The density and volume per atom given here for 8 crystals that contain nickel are results of PBE calculations run in the unnamed code. The mean atomic mass is not a calculated result. It follows directly from the formula.

```
crystal	density (g/cm³)	volume per atom (Å³)	mean atomic mass (u)
Ni5Pt (C2/m)	11.46	11.802	81.42
FeNiH4 (Cmmm)	4.98	6.591	19.76
NiPtSi2 (P2_1/m)	9.30	13.840	77.49
NiAg2Ru (P4/mmm)	10.33	15.094	93.88
ZnNiSn8 (C222)	7.17	24.855	107.38
NiPbC (half-Heusler)	9.61	16.004	92.63
Ni3Sn2 (Pnma)	8.94	15.368	82.70
NiPtSi2 (Pmn2_1)	9.27	13.886	77.49
```

In this set, ZnNiSn8 has the largest volume per atom: 24.855 Å³. FeNiH4 lies at the other end, with 6.591 Å³. Now compare volume per atom and mean atomic mass. Crystals with a larger volume per atom mostly have a higher mean atomic mass as well. This is a tendency, not a strict rule. The trend does not hold for every pair. Compare NiPtSi2 (Pmn2_1) with Ni5Pt. The volume per atom of NiPtSi2 (Pmn2_1) is 13.886 Å³, that of Ni5Pt is 11.802 Å³. But the mean atomic mass of NiPtSi2 (Pmn2_1) is lower, at 77.49 u against 81.42 u.